Calculations with r2SCAN in VASP 6.6.1 provided the work function, surface energy and mean nearest-neighbour distance for the 11 films that contain silicon in the following table.

```
crystal         crystal structure    film  work function (eV)  surface energy (J/m²)  mean nearest-neighbour distance (Å)
CaSi2(11-20)                 R-3m   7.6 Å                3.57                    1.2                                 2.54
Hf3Si2(100)                P4/mbm   3.5 Å                3.84                    2.6                                 2.62
Ni2SiGe(001)               P2_1/m   5.7 Å                4.49                    1.5                                 2.28
Si7C(100)                    C2/m  11.2 Å                4.49                   −0.3                                 2.09
Ni2Si(111)           antifluorite  12.1 Å                4.53                    1.5                                 2.25
Co2SiGe(001)                 P2_1  13.5 Å                4.56                    2.0                                 2.29
NiPdSiGe(100)              Pmn2_1  10.0 Å                4.68                    1.4                                 2.34
CoNiSi2(001)                 P2_1   4.4 Å                4.78                    1.4                                 2.26
Si3Ge4C(11-20)               P3m1   5.6 Å                4.85                    0.7                                 2.22
PtIrSi2(100)               Pmn2_1   7.1 Å                4.95                    2.1                                 2.34
CoNi2Si6(100)              I4/mmm   5.7 Å                5.09                    1.7                                 2.30
```

Sorting the entries by mean nearest-neighbour distance gives no recognizable pattern in the work function. Of all entries, CoNi2Si6(100) has the largest work function (5.09 eV) and CaSi2(11-20) the smallest (3.57 eV).